## Computed density and lattice parameter a of selected crystals of space group P3m1 that contain sulfur

This table collects calculated density and lattice parameter a for 9 crystals of space group P3m1 that contain sulfur. The calculations were carried out in GPAW 26.7.0 with PBE+D3(BJ). The column for mean atomic mass follows from the formula alone and did not need any calculation.

```
crystal      density (g/cm³)  a (Å)  mean atomic mass (u)
Mg2SeS                  2.76  4.099                  39.9
ZrSn3Se4S4              5.19  3.724                  74.3
Sn4SeS7                 4.72  3.685                  64.9
Zr2Hf2Se5S3             6.13  3.685                  85.9
TiTeS                   5.31  3.510                  69.2
NbSnSe2S2               5.64  3.506                  72.3
HfTi4Se7S3              5.52  3.501                  67.9
Mo4Te3SeS4              6.78  3.285                  81.2
NbWMo2S8                5.71  3.186                  60.4
```

On the whole, crystals with a higher density have a smaller lattice parameter a, although the pattern is not perfect. Zr2Hf2Se5S3 goes against this. Its density is higher than that of HfTi4Se7S3 (6.13 g/cm³ against 5.52 g/cm³), yet its lattice parameter a is larger (3.685 Å against 3.501 Å). The density is highest for Mo4Te3SeS4, at 6.78 g/cm³, and lowest for Mg2SeS, at 2.76 g/cm³. This type of calculation does not establish that every crystal listed can be made. Some of them exist only on paper.